Computed band gap and formation energy for a set of crystals of four elements

The table below gives the band gap and formation energy of 13 crystals of four elements, as calculated with r2SCAN in GPAW. It should be understood that the mean atomic mass follows from the formula and is not a calculated result.

```
crystal     structure  band gap (eV)  formation energy (eV/atom)  mean atomic mass (u)
AlSb2As2N       I-4m2            0.0                       0.294                 72.39
TiCo2RuSi8       Pmmm            0.0                      −0.330                 40.96
CdSnSeS           R3m            0.3                      −0.530                 85.54
TaNb2Cr3N6       P31m            0.0                      −0.734                 50.57
TiTa2Nb3C6         Pm            0.0                      −0.794                 63.38
TiMo2SnS8        C2/m            0.0                      −0.802                 51.25
Na2BiSbO6          R3            2.3                      −1.549                 47.27
KYSn2O6        P4/mmm            2.4                      −2.293                 46.14
ScNbPb2O6      P4/mmm            1.8                      −2.478                 64.83
ZrSi2GeO8        Imm2            3.4                      −2.629                 29.00
SrCaTi2O6        P4mm            2.3                      −3.398                 31.94
Ba2ScTaO6        Amm2            1.9                      −3.420                 59.66
LaYAl2O6          R32            5.1                      −3.578                 37.78
```

Crystals with a larger band gap tend, on the whole, to have a lower formation energy. The tendency does not hold for CdSnSeS and TiMo2SnS8. With a band gap of 0.3 eV, CdSnSeS lies above TiMo2SnS8 at 0.0 eV, yet the formation energy of CdSnSeS is higher, with −0.530 eV/atom against −0.802 eV/atom. Taking separately the 7 crystals that contain oxygen, one obtains a mean band gap of 2.7 eV. The remaining crystals give 0.0 eV.